Table of maximum atomic spin moments: crystals that contain oxygen

For 13 crystals that contain oxygen, maximum atomic spin moments were calculated with LAK, using VASP. The table gives the results. These calculations used structures already relaxed with PBE. No calculation went into the mean atomic mass. It is taken from the formula.

| crystal | structure | mean atomic mass (u) | max. spin moment of an atom (μB) |
|---|---|---|---|
| Hf2TiTaO8 | P2/m | 59.48 | 0.5 |
| Ti2TaNbO8 | Immm | 41.47 | 0.7 |
| Ta2IrRuO8 | Cmmm | 65.27 | 0.8 |
| NbIr2RuO8 | Cmm2 | 58.87 | 1.1 |
| NiCO3 | R-3c | 23.74 | 1.7 |
| CrO2 | P4_2nm | 28.00 | 2.2 |
| CoNi2WO6 | R3 | 45.62 | 2.6 |
| Co2Ni3O5 | R-3m | 37.39 | 2.7 |
| MnO2 | P4_2nm | 28.98 | 2.8 |
| TiMnO4 | Cmmm | 27.80 | 2.9 |
| CdFe5O8 | F-43m | 37.12 | 4.0 |
| NaFe4BiO8 | R3m | 41.67 | 4.1 |
| TbO2 | fluorite | 63.64 | 6.2 |

No clear link between maximum atomic spin moment and mean atomic mass appears here. Split the table into the 3 crystals that contain tantalum and the rest. The mean maximum atomic spin moment is 0.7 μB in the first group and 3.0 μB in the second.